### Results for films that contain oxygen: band gap, ionisation energy and electron affinity

Below are calculated values for 6 films that contain oxygen. The table gives the band gap, ionisation energy and electron affinity, computed with HSE06+D3(BJ)-ATM in the unnamed plane-wave code. Before these calculations, the structures had been relaxed with PBE.

```
crystal          crystal structure    film  band gap (eV)  ionisation energy (eV)  electron affinity (eV)
LaAgSO(100)                 P4/nmm  16.4 Å          2.040                    4.51                   2.472
InGaZnO4(11-20)                R3m   5.0 Å          2.557                    6.77                   4.214
Mg3ZnO4(11-20)                R-3m   7.6 Å          2.736                    5.49                   2.751
SnSiO4(100)                P-42_1m  11.3 Å          3.635                    8.68                   5.043
LiLaTiO4(100)               P4/nmm   9.4 Å          3.818                    5.83                   2.016
TiO2(001)                   P2_1/c   7.5 Å          4.441                    8.73                   4.287
```

At the top of the range in band gap is TiO2(001), with 4.441 eV. At the bottom is LaAgSO(100), with 2.040 eV. As a tendency, the ionisation energy is higher in crystals whose band gap is larger. Compare Mg3ZnO4(11-20) with InGaZnO4(11-20). The band gap is 2.736 eV for Mg3ZnO4(11-20) and 2.557 eV for InGaZnO4(11-20). The ionisation energy is 5.49 eV for Mg3ZnO4(11-20) and 6.77 eV for InGaZnO4(11-20), so it is lower for the crystal with the larger band gap.